# Calculated minimum direct gaps of crystals of space group C2/m

The 12 crystals of space group C2/m in the table below are compared by their minimum direct gaps, which were computed with FLEUR at the PBE level. Before these calculations, the structures of the crystals had been relaxed with a different method, PBEsol. While the other values come from the calculations, the mean atomic mass is fixed by the formula of each crystal.

```
crystal      minimum direct gap (eV)  mean atomic mass (u)
Mg3ZnF8                          5.8                    24
Mg3CdF8                          5.4                    28
Sc2O3                            3.8                    28
Ba2LaNbO6                        3.3                    60
Mg2ZnO3                          3.1                    27
Sn2OF5                           2.6                    44
Sc3Al3In2N8                      1.7                    35
Sc3Ga2N5                         1.5                    34
Sc3InN4                          1.4                    38
Sc3Al2GaN6                       0.8                    29
Sr2ZrHfN4                        0.7                    63
YIn3N4                           0.6                    61
```

- At 5.8 eV, the minimum direct gap of Mg3ZnF8 is the largest in the table, whereas YIn3N4 has the smallest minimum direct gap, with 0.6 eV.
- There is a tendency in the table for a higher mean atomic mass to go together with a smaller minimum direct gap, even if not every crystal fits it.
- An example that breaks the trend is Ba2LaNbO6, whose mean atomic mass of 60 u is higher than the 29 u of Sc3Al2GaN6, but whose minimum direct gap of 3.3 eV is larger than the 0.8 eV of Sc3Al2GaN6.
- Taking only the 3 crystals that contain magnesium, the mean minimum direct gap is 4.8 eV, while for the remaining crystals it is 1.8 eV.

These calculations cannot tell whether every one of these crystals can be produced, and some of them are known only as hypothetical structures.